Each row of the table is one of 15 crystals that contain cadmium. The columns give the volume per atom and formation energy. All entries were obtained with PBE in VASP.

```
crystal,structure,volume per atom (Å³),formation energy (eV/atom)
Mn2Cd2Sn,P-4,20.87,0.39
ZrCdSbN,P3m1,25.22,-0.04
CdPtSe2,P-3m1,25.88,-0.21
CdHg2Te2S,P3m1,33.13,-0.26
MnCdTe2,R3m,34.08,-0.27
CdCuS2,P-4m2,21.65,-0.33
ZnCd2Te2S,Cm,30.28,-0.51
Zn2Cd2HgSe5,Cm,27.34,-0.56
CdCu2O3,I-4m2,12.76,-0.59
Ce2CdPt2Pb,Cm,24.76,-0.70
Tl2CdSe2O6,R-3m,17.98,-0.93
Zn5CdO6,P31m,13.09,-1.36
CaZn2Cd3O6,P3m1,15.63,-1.41
Cd2SiO4,I4/mmm,10.88,-1.55
MgIn4CdO8,F-43m,13.91,-1.66
```

The largest volume per atom in the table belongs to MnCdTe2, with 34.08 Å³. The smallest belongs to Cd2SiO4, with 10.88 Å³. Crystals with a larger volume per atom mostly have a higher formation energy as well.

An exception appears with ZnCd2Te2S and Mn2Cd2Sn. With 30.28 Å³, ZnCd2Te2S has the larger volume per atom, while Mn2Cd2Sn has 20.87 Å³. The formation energy of ZnCd2Te2S, -0.51 eV/atom, is lower than the 0.39 eV/atom of Mn2Cd2Sn. Split the table into the 3 crystals that contain tellurium and the others. The mean volume per atom is 32.50 Å³ in the first group. It is 19.16 Å³ in the second.

With PBE, volumes are usually slightly overestimated. This makes densities slightly too low.